## Density of states near the Fermi level, volume per atom and density for a set of crystals of space group P-6m2 that contain tungsten

The table below lists the density of states near the Fermi level, volume per atom and density of 8 crystals of space group P-6m2 that contain tungsten, calculated with HSE06 in the unnamed code. The column for mean atomic mass requires no calculation of the kind described above. It is determined by the formula.

| crystal | DOS within 0.2 eV of the Fermi level (states/eV per atom) | mean atomic mass (u) | volume per atom (Å³) | density (g/cm³) |
|---|---|---|---|---|
| Nb4WC2N3 | 0.30 | 62 | 10.70 | 9.6 |
| WMo3N4 | 0.37 | 66 | 9.92 | 11.0 |
| V2W3C5 | 0.35 | 71 | 9.81 | 12.1 |
| W3Mo2C5 | 0.12 | 80 | 10.22 | 13.1 |
| W3MoN4 | 0.38 | 88 | 10.00 | 14.6 |
| Ta2W3C5 | 0.32 | 97 | 10.69 | 15.1 |
| Pt3Ru3W2 | 0.54 | 157 | 14.35 | 18.2 |
| Ir3Ru3W2 | 0.29 | 156 | 14.00 | 18.5 |

Of the crystals in the table, Ir3Ru3W2 has the highest density (18.5 g/cm³) and Nb4WC2N3 the lowest (9.6 g/cm³). In most cases, a crystal with a higher mean atomic mass also has a higher density. Pt3Ru3W2 and Ir3Ru3W2 run against this tendency. Pt3Ru3W2 has the higher mean atomic mass of the two (157 u against 156 u), yet its density is lower (18.2 g/cm³ against 18.5 g/cm³). Density is the ratio of the mean atomic mass to the volume per atom. When these are given in u and Å³, the ratio times 1.6605 is the density in g/cm³. Averaged over the 3 crystals that contain nitrogen, the density is 11.7 g/cm³. For the others the average is 15.4 g/cm³.